# Computed volume per atom, elastic constant C12 and Young's modulus of crystals of three elements

For 15 crystals of three elements, the volume per atom, elastic constant C12 and Young's modulus were computed with VASP using PBE+D3(BJ). The values are collected in the table below. The mean atomic mass is not a calculated result. It follows directly from the chemical formula.

| crystal | structure | volume per atom (Å³) | C12 (GPa) | mean atomic mass (u) | Young's modulus (GPa) |
|---|---|---|---|---|---|
| LaScTe3 | P3m1 | 37.9 | 19.6 | 113 | 13.4 |
| HgIBr | P-4m2 | 36.6 | 5.9 | 136 | 13.4 |
| HgPbSe2 | R3m | 32.0 | 27.0 | 141 | 15.2 |
| SnTeSe | P3m1 | 27.1 | 39.3 | 108 | 22.0 |
| Cu2ICl | P4mm | 21.6 | 13.5 | 72 | 27.4 |
| ScInSe3 | P3m1 | 26.2 | 28.6 | 79 | 44.0 |
| Hf2TeSe3 | P-3m1 | 25.2 | 18.4 | 120 | 59.1 |
| Sc2TeSe2 | R3m | 24.7 | 22.2 | 75 | 61.0 |
| Zr3HfSe8 | P-3m1 | 24.3 | 23.0 | 90 | 64.6 |
| ZrWS4 | P-6m2 | 19.3 | 72.1 | 67 | 66.0 |
| Hf3Se2S4 | P-3m1 | 22.4 | 23.3 | 91 | 66.8 |
| TiPI | P3m1 | 22.9 | 21.0 | 69 | 67.6 |
| Be3CS | P3m1 | 10.1 | 94.2 | 14 | 84.2 |
| TaMoS4 | P-6m2 | 18.0 | 61.8 | 68 | 92.1 |
| Al3As2P | I-4m2 | 21.9 | 31.7 | 44 | 108.1 |

The 4 crystals that contain sulfur have a mean Young's modulus of 77.3 GPa, compared with 45.1 GPa for the rest. Where the Young's modulus is higher, the volume per atom is usually smaller. The tendency is not without exceptions. Thus Zr3HfSe8 has a higher Young's modulus than Cu2ICl (64.6 GPa against 27.4 GPa), yet its volume per atom is larger: 24.3 Å³ compared with 21.6 Å³.